Calculated maximum gap near the Fermi level, distance to the site's neighbours and change in volume per atom for antimony-doped crystals that contain oxygen

This table holds the maximum gap near the Fermi level, distance to the site's neighbours and change in volume per atom of 9 antimony-doped crystals that contain oxygen, calculated with r2SCAN in the unnamed code.

```
crystal  crystal structure                      defect  max. gap near the Fermi level (eV)  mean distance to neighbours (Å)  change in volume (%)
Mg2ZnO3              P-3m1  Sb-doped, cell of 36 atoms                                1.89                            2.299                 5.956
SnSiO4                 I-4  Sb-doped, cell of 30 atoms                                2.63                            1.954                 5.310
MgSiO3                C2/c  Sb-doped, cell of 60 atoms                                2.64                            1.975                 2.827
Hf3TiO8              P-43m  Sb-doped, cell of 48 atoms                                2.96                            2.017                 1.282
Ta2VO6            P4_2/mnm  Sb-doped, cell of 36 atoms                                0.45                            2.207                 0.996
GeSn3O8               C2/m  Sb-doped, cell of 48 atoms                                1.49                            2.011                 0.960
CdSnO3                 R-3  Sb-doped, cell of 40 atoms                                1.61                            2.019                 0.926
Bi2SeO2             I4/mmm  Sb-doped, cell of 45 atoms                                1.00                            2.110                 0.412
Sr3SiO                Imma  Sb-doped, cell of 40 atoms                                0.37                            3.642                 0.382
```

On the whole, the change in volume per atom is larger where the maximum gap near the Fermi level is larger. Sb-doped Hf3TiO8 and Sb-doped Mg2ZnO3 go against this. Sb-doped Hf3TiO8 has the larger maximum gap near the Fermi level of the two, 2.96 eV compared with 1.89 eV, but its change in volume per atom, 1.282 %, is smaller than the 5.956 % of Sb-doped Mg2ZnO3. Sb-doped Mg2ZnO3 has the largest change in volume per atom in the table, 5.956 %, and Sb-doped Sr3SiO has the smallest change in volume per atom, 0.382 %.